# Calculated elastic constant C44 and minimum optical phonon frequency of crystals of three elements

This table summarises the elastic constant C44 and minimum optical phonon frequency of 7 crystals of three elements. Each value comes from a BEEF-vdW calculation run in VASP 6.6.1.

| crystal | structure | C44 (GPa) | min. optical phonon at Γ (cm⁻¹) |
|---|---|---|---|
| NaBeBi | P6_3/mmc | 8.68 | 31.0 |
| HfSiS4 | I4_1/amd | 49.62 | -48.7 |
| CuPd2Ge | Heusler | 53.41 | 121.1 |
| Hf3CdN4 | Pm-3m | 122.22 | 108.8 |
| ZnFeCo2 | Heusler | 131.79 | 207.6 |
| MgHf3N4 | Pm-3m | 162.65 | 134.8 |
| Ti4C3N | Pm-3m | 185.19 | 281.5 |

Crystals with a higher elastic constant C44 generally have a higher minimum optical phonon frequency as well, although the trend is not without exceptions. Compare HfSiS4 with NaBeBi: the former has the higher elastic constant C44, at 49.62 GPa against 8.68 GPa, but its minimum optical phonon frequency of -48.7 cm⁻¹ is lower than the 31.0 cm⁻¹ of NaBeBi. By convention, imaginary phonon frequencies are reported here with a minus sign. Their presence shows that the structure, as it stands, is not stable.